Collected below are the mean nearest-neighbour distance and Fermi velocity of 7 crystals of space group Cmmm, obtained from PBEsol calculations carried out with VASP.

<table>
<tr><th>crystal</th><th>mean nearest-neighbour distance (Å)</th><th>mean Fermi velocity (×10⁵ m/s)</th></tr>
<tr><td>HfTiC2</td><td>2.17</td><td>5.8</td></tr>
<tr><td>Fe2CoCu</td><td>2.49</td><td>3.0</td></tr>
<tr><td>NbFe</td><td>2.59</td><td>4.9</td></tr>
<tr><td>AgRh</td><td>2.70</td><td>3.5</td></tr>
<tr><td>Ti2AlGa</td><td>2.77</td><td>3.3</td></tr>
<tr><td>TiTaAl2</td><td>2.80</td><td>4.4</td></tr>
<tr><td>AgSn3</td><td>3.18</td><td>9.3</td></tr>
</table>

At the upper end of the mean nearest-neighbour distance values stands AgSn3 with 3.18 Å. The lower end is held by HfTiC2, with 2.17 Å. No clear relation between mean nearest-neighbour distance and Fermi velocity emerges from this table.